Results for crystals of space group P-6m2: elastic constant C33, volume per atom, band gap and minimum optical phonon frequency

Using VASP with rev-vdW-DF2, I calculated the elastic constant C33, volume per atom, band gap and minimum optical phonon frequency of 10 crystals of space group P-6m2, and these are the values.

```
crystal     C33 (GPa)  volume per atom (Å³)  band gap (eV)  min. optical phonon at Γ (cm⁻¹)
TaWTe4             45                26.460            0.0                            22.38
WMo3Te6Se2         48                24.097            0.4                            15.63
WMoTe2S2           54                21.310            0.0                            30.30
CrMoSe4            48                19.679            0.4                            23.60
WMo3S8             53                17.877            0.8                            21.08
TaCrS4             56                17.705            0.0                            28.01
CrMoS4             50                16.955            0.2                            35.86
AlN                38                11.883            1.8                          -254.19
WMoO4              54                11.529            0.4                            23.81
B4PN3              33                10.671            0.2                          -477.93
```

In general, where the elastic constant C33 is higher, the minimum optical phonon frequency tends to be higher too. One exception is WMoO4: its elastic constant C33 is higher than that of CrMoS4 (54 GPa against 50 GPa), yet its minimum optical phonon frequency is lower (23.81 cm⁻¹ against 35.86 cm⁻¹). Of all entries, TaCrS4 shows the highest elastic constant C33, at 56 GPa, while the lowest elastic constant C33 belongs to B4PN3, at 33 GPa. Averaged over the 4 crystals that contain sulfur, the elastic constant C33 is 53 GPa, against 44 GPa for the rest.

A reminder on reading the table: I write imaginary phonon frequencies with a minus sign, and a structure with any of them is not stable in this form.